Mean nearest-neighbour distance and surface energy for a set of films that contain palladium

This entry covers 20 films that contain palladium. Their mean nearest-neighbour distance and surface energy were calculated with SevenNet-0, using SevenNet.

| crystal | crystal structure | film | mean nearest-neighbour distance (Å) | surface energy (J/m²) |
|---|---|---|---|---|
| PdF4(110) | I4_1md | 9.3 Å | 1.9263 | 0.3 |
| MgPdO2(10-10) | R-3m | 3.5 Å | 1.9968 | 0.8 |
| Ag2PdO2(010) | Immm | 9.0 Å | 2.1574 | 0.5 |
| NiPdSi4(11-20) | R-3m | 5.9 Å | 2.3158 | 0.7 |
| PdIrSi2(100) | Pmn2_1 | 5.3 Å | 2.3624 | 1.0 |
| NiPdSi2(010) | Pmn2_1 | 10.7 Å | 2.3801 | 1.1 |
| PdPtSi2(100) | Pmn2_1 | 7.1 Å | 2.3912 | 0.9 |
| Co3Pd(100) | Imm2 | 5.1 Å | 2.3950 | 2.3 |
| Ni4Pd(100) | C2/m | 7.2 Å | 2.4115 | 1.6 |
| NiPd2RuGe2(100) | P4/nmm | 7.3 Å | 2.4351 | 1.3 |
| PdSi(001) | Pnma | 6.1 Å | 2.4609 | 1.0 |
| Pd2SiGe(010) | Pmc2_1 | 18.5 Å | 2.4634 | 1.2 |
| PdSe2(100) | Pa-3 | 6.3 Å | 2.4815 | 0.0 |
| TiPdGe(10-10) | P-62m | 9.5 Å | 2.5657 | 1.4 |
| AlPd(110) | CsCl type | 10.8 Å | 2.6144 | 1.0 |
| CrPdSb2(10-10) | P-3m1 | 10.6 Å | 2.7106 | 0.6 |
| MgPd2Pt5(100) | I4/mmm | 7.8 Å | 2.7186 | 1.6 |
| NbPd3(100) | I4/mmm | 5.9 Å | 2.7206 | 1.6 |
| Au2Pd(001) | I4/mmm | 12.1 Å | 2.8318 | 0.9 |
| Mg3Pd(111) | Cu3Au type | 7.2 Å | 2.8645 | 0.7 |

Of all entries, Co3Pd(100) shows the highest surface energy (2.3 J/m²). The lowest surface energy belongs to PdSe2(100) (0.0 J/m²). In this set, the surface energy does not follow the mean nearest-neighbour distance in any clear way. The mean nearest-neighbour distance hardly separates NiPdSi2(010) (2.3801 Å) from Co3Pd(100) (2.3950 Å). The surface energy does, with 1.1 J/m² against 2.3 J/m².